Using VASP at the r2SCAN level, we calculated the surface energy, mean nearest-neighbour distance and band gap of 11 films that contain scandium. The table summarizes the results.

| crystal | crystal structure | film | surface energy (J/m²) | mean nearest-neighbour distance (Å) | band gap (eV) |
|---|---|---|---|---|---|
| ScAsO4(110) | I4_1/amd | 4.8 Å | 0.952 | 1.769 | 4.0 |
| ScOF(010) | P2_1/c | 5.1 Å | 2.197 | 1.961 | 3.1 |
| Sc2O3(0001) | R-3c | 9.6 Å | 1.499 | 2.031 | 4.6 |
| Sc3AlN4(010) | C2/m | 7.7 Å | 2.877 | 2.040 | 0.9 |
| Sc2CO(10-10) | R-3m | 4.6 Å | 2.775 | 2.072 | 0.0 |
| Sc2AlN3(001) | C2/m | 11.8 Å | 2.171 | 2.073 | 1.2 |
| Sc2AlIn2N5(100) | C2/m | 9.1 Å | 2.752 | 2.116 | 0.0 |
| Sc5GaN6(010) | C2/m | 4.7 Å | 3.232 | 2.160 | 0.0 |
| SrScSi4(100) | I-4m2 | 8.4 Å | 0.750 | 2.522 | 0.0 |
| ScNiSb(110) | half-Heusler | 8.5 Å | 1.508 | 2.530 | 0.2 |
| MgSc2Ga2(100) | P4/mbm | 7.2 Å | 1.563 | 2.765 | 0.0 |

Crystals that contain oxygen, 4 in number, average 2.9 eV in band gap, while the rest average 0.3 eV. In most cases, the mean nearest-neighbour distance is smaller where the band gap is larger. Compared with Sc2CO(10-10), ScNiSb(110) has a larger band gap, 0.2 eV against 0.0 eV, and nevertheless a larger mean nearest-neighbour distance, 2.530 Å against 2.072 Å.